# Numerical results for films that contain magnesium: mean nearest-neighbour distance, electron affinity, band gap and ionisation energy

The following table holds the mean nearest-neighbour distance, electron affinity, band gap and ionisation energy of 8 films that contain magnesium. The values come from calculations in VASP with PBEsol.

| crystal | crystal structure | film | mean nearest-neighbour distance (Å) | electron affinity (eV) | band gap (eV) | ionisation energy (eV) |
|---|---|---|---|---|---|---|
| Mg2ZnGeO4(110) | – | 8 Å, Ge at the surface | 2.092 | 2.43 | 2.0 | 4.4 |
| LiMgN(101) | P4_2/mmc | 11.5 Å | 2.088 | 2.00 | 1.3 | 3.3 |
| Mg4ZnO5(001) | Immm | 14.9 Å | 2.063 | 2.78 | 1.9 | 4.6 |
| MgZnO2(010) | – | 11 Å, Mg at the surface | 1.931 | 3.49 | 1.7 | 5.2 |
| MgO(10-10) | wurtzite | 5.7 Å | 1.898 | 2.66 | 3.0 | 5.6 |
| MgGeO3(100) | – | 11 Å, O at the surface | 1.866 | 4.59 | 2.0 | 6.6 |
| MgSiN2(010) | Pna2_1 | 16.2 Å | 1.806 | 2.48 | 3.1 | 5.5 |
| MgO2(11-20) | R-3m | 7.9 Å | 1.658 | 2.29 | 2.2 | 4.5 |

Crystals with a larger mean nearest-neighbour distance tend to have a smaller band gap. The tendency does not hold for Mg2ZnGeO4(110) compared with MgZnO2(010). Although the mean nearest-neighbour distance of Mg2ZnGeO4(110) is larger, at 2.092 Å against 1.931 Å, its band gap of 2.0 eV is larger than the 1.7 eV of MgZnO2(010). The band gap is largest for MgSiN2(010), at 3.1 eV, and smallest for LiMgN(101), at 1.3 eV.